### Computed distance to the site's neighbours and density of states near the Fermi level of selected point defects in crystals that contain germanium

For 18 point defects in crystals that contain germanium, the distance to the site's neighbours and density of states near the Fermi level given here were calculated with r2SCAN, using VASP.

| crystal | crystal structure | defect | mean distance to neighbours (Å) | DOS within 0.4 eV of the Fermi level (states/eV per atom) |
|---|---|---|---|---|
| Si6GeC5 | Pmm2 | 10% B | 1.966 | 0.04 |
| Si3GeC2 | Cm | Al-doped, cell of 24 atoms | 1.997 | 0.09 |
| Si5Ge3Sn3C5 | Pm | 20% B | 1.918 | 0.10 |
| Si2GeSnC2 | I-4m2 | P-doped, cell of 30 atoms | 1.860 | 0.10 |
| Si3Ge3Sn2 | P3m1 | 16.7% Al | 2.611 | 0.10 |
| SiGe2C | R3m | 12.5% Ga | 2.275 | 0.10 |
| Si2GeC | P3m1 | 25% B | 2.048 | 0.13 |
| Si7Ge | R3 | P-doped, cell of 32 atoms | 2.351 | 0.15 |
| Ge | diamond | P-doped, cell of 32 atoms | 2.427 | 0.19 |
| Si3Ge3Sn4 | Imm2 | 25% As | 2.503 | 0.21 |
| NiPdGe | P4/nmm | Sn-doped, cell of 24 atoms | 2.616 | 0.22 |
| Ge7Sn | Amm2 | 14.3% As | 2.549 | 0.25 |
| Si4Ge3C | P-43m | 25% Al | 2.045 | 0.25 |
| TiTa2Si3Ge3 | C2 | 16.7% Hf | 2.773 | 0.25 |
| Ti2Si3Ge | P2/c | 25% Nb | 2.869 | 0.27 |
| TiGe2 | Fddd | 25% Ta | 2.795 | 0.31 |
| Hf4Ni7Ge6 | Im-3m | 7.14% Pd | 2.558 | 0.71 |
| Ni3Ge | Cu3Au type | 12.5% Ga | 2.505 | 0.72 |

A tendency can be seen for the density of states near the Fermi level to be higher in those crystals whose distance to the site's neighbours is larger. Si3Ge3Sn2 with 16.7% Al and Si4Ge3C with 25% Al illustrate that the relation is not strict: Si3Ge3Sn2 with 16.7% Al has the larger distance to the site's neighbours of the two (2.611 Å against 2.045 Å), yet the lower density of states near the Fermi level (0.10 states/eV per atom against 0.25 states/eV per atom). Of all entries, the density of states near the Fermi level is highest for Ni3Ge with 12.5% Ga and lowest for Si6GeC5 with 10% B, the values being 0.72 states/eV per atom and 0.04 states/eV per atom respectively.